The table below lists the density of states near the Fermi level, Drude plasma energy and product of resistivity and mean free path of 11 crystals that contain antimony, all calculated with r2SCAN in the unnamed code.

| crystal | DOS within 0.2 eV of the Fermi level (states/eV per atom) | Drude plasma energy (eV) | resistivity × mean free path (×10⁻¹⁶ Ω m²) |
|---|---|---|---|
| Ga2SbAsN2 (P3m1) | 0.14 | 3.0 | 36.940 |
| Y3Sb2S (P-3m1) | 0.28 | 3.4 | 29.009 |
| Zr2GaSb3 (P-4m2) | 0.33 | 3.9 | 22.365 |
| AuSnSb (Pmn2_1) | 0.37 | 4.7 | 17.418 |
| PtSnSb (Pmn2_1) | 0.31 | 4.8 | 18.633 |
| ZrGeSb (P4/nmm) | 0.31 | 4.4 | 18.649 |
| CuSnSb (Pmn2_1) | 0.38 | 6.0 | 12.978 |
| NiSnSb (half-Heusler) | 0.57 | 6.2 | 9.628 |
| In2Ni2SnSb (P-4m2) | 0.41 | 4.9 | 14.873 |
| GaAlSb2 (C222) | 0.34 | 7.4 | 11.600 |
| Lu3Sb2S (P-3m1) | 0.24 | 3.5 | 27.750 |

Among these crystals, the highest density of states near the Fermi level belongs to NiSnSb (0.57 states/eV per atom) and the lowest density of states near the Fermi level to Ga2SbAsN2 (0.14 states/eV per atom). In most cases, a crystal with a higher density of states near the Fermi level has a smaller product of resistivity and mean free path. Compared with GaAlSb2, In2Ni2SnSb has the higher density of states near the Fermi level (0.41 states/eV per atom against 0.34 states/eV per atom). Even so, its product of resistivity and mean free path is larger: 14.873 ×10⁻¹⁶ Ω m² against 11.600 ×10⁻¹⁶ Ω m². The 5 crystals that contain tin have a mean density of states near the Fermi level of 0.41 states/eV per atom, the others one of 0.27 states/eV per atom.